For 9 crystals of space group I-42d, the Debye temperature and elastic constant C12 were calculated with SevenNet-l3i5. The calculations were run in SevenNet, and the results are collected in the table below.

| crystal | elastic Debye temperature (K) | C12 (GPa) |
|---|---|---|
| CdSiSb2 | 169.54 | 35.67 |
| CdSnAs2 | 188.49 | 40.71 |
| ZnSnAs2 | 207.32 | 42.52 |
| CdSiAs2 | 231.05 | 50.00 |
| Ga2AsP | 324.16 | 50.42 |
| MgSiAs2 | 279.10 | 51.88 |
| MgSiP2 | 432.06 | 53.95 |
| CuGeP2 | 302.01 | 86.23 |
| MgSiN2 | 843.29 | 104.15 |

The elastic constant C12 ranges from 35.67 GPa for CdSiSb2 to 104.15 GPa for MgSiN2. Where the elastic constant C12 is higher, the Debye temperature is mostly higher too. MgSiAs2 and Ga2AsP run against this tendency. MgSiAs2 has the higher elastic constant C12 (51.88 GPa against 50.42 GPa), yet its Debye temperature is lower (279.10 K against 324.16 K).